### Computed maximum atomic spin moment and substitution energy of point defects in crystals that contain magnesium

This table holds the maximum atomic spin moment and substitution energy that I calculated for 9 point defects in crystals that contain magnesium. The calculations were done with PBE in the unnamed plane-wave code.

| crystal | crystal structure | defect | max. spin moment of an atom (μB) | substitution energy (eV) |
|---|---|---|---|---|
| MgRh2O4 | spinel | Au-doped, cell of 56 atoms | 0.07 | 5.9 |
| ScAlMgO4 | R3m | Cd-doped, cell of 28 atoms | 0.21 | 6.9 |
| Sr2MgReO6 | Fm-3m | N-doped, cell of 40 atoms | 0.33 | 2.9 |
| MgZn2O3 | Pmm2 | N-doped, cell of 48 atoms | 0.51 | 5.2 |
| MgO | I4/mmm | N-doped, +0.8% biaxial strain in the (001) plane, cell of 54 atoms | 0.53 | 6.0 |
| MgBe3O4 | I-42m | Cu-doped, cell of 64 atoms | 0.57 | 4.8 |
| Mg4CdO5 | I4/m | Cu-doped, cell of 40 atoms | 0.57 | 0.9 |
| MgNi4S8 | R-3m | Sn-doped, cell of 26 atoms | 1.15 | 0.2 |
| Mg6InAg | P4/mmm | Mn-doped, cell of 32 atoms | 3.79 | 0.8 |

Crystals with a larger maximum atomic spin moment mostly have a lower substitution energy. This does not hold for N-doped MgO and N-doped Sr2MgReO6. Although N-doped MgO has the larger maximum atomic spin moment (0.53 μB against 0.33 μB), its substitution energy of 6.0 eV is higher than that of N-doped Sr2MgReO6, 2.9 eV. Of all the crystals, Mn-doped Mg6InAg has the largest maximum atomic spin moment, at 3.79 μB, and Au-doped MgRh2O4 has the smallest, at 0.07 μB.